### Crystals that contain lutetium: mean nearest-neighbour distance and Fermi velocity

For 8 crystals that contain lutetium, we calculate the mean nearest-neighbour distance and Fermi velocity with r2SCAN, running the calculations in the unnamed plane-wave code, and collect the results in the table below.

| crystal | structure | mean nearest-neighbour distance (Å) | mean Fermi velocity (×10⁵ m/s) |
|---|---|---|---|
| GdLuIn2 | Heusler | 3.23 | 5.8 |
| LuYIn2 | Heusler | 3.22 | 4.4 |
| LuAu2 | I4/mmm | 2.94 | 7.5 |
| LuPt3 | Cu3Au type | 2.87 | 4.2 |
| LuPd3 | Cu3Au type | 2.86 | 4.7 |
| LuZrN2 | R-3m | 2.31 | 8.4 |
| LuH2 | fluorite | 2.16 | 7.7 |
| LuC2 | I4/mmm | 1.65 | 10.4 |

The table shows an opposing tendency: a larger mean nearest-neighbour distance usually goes with a lower Fermi velocity. Compare GdLuIn2 with LuPt3. The mean nearest-neighbour distance is larger for GdLuIn2, 3.23 Å against 2.87 Å, and still the Fermi velocity of GdLuIn2 is higher: 5.8 ×10⁵ m/s against 4.2 ×10⁵ m/s. The mean nearest-neighbour distance ranges from 1.65 Å for LuC2 up to 3.23 Å for GdLuIn2.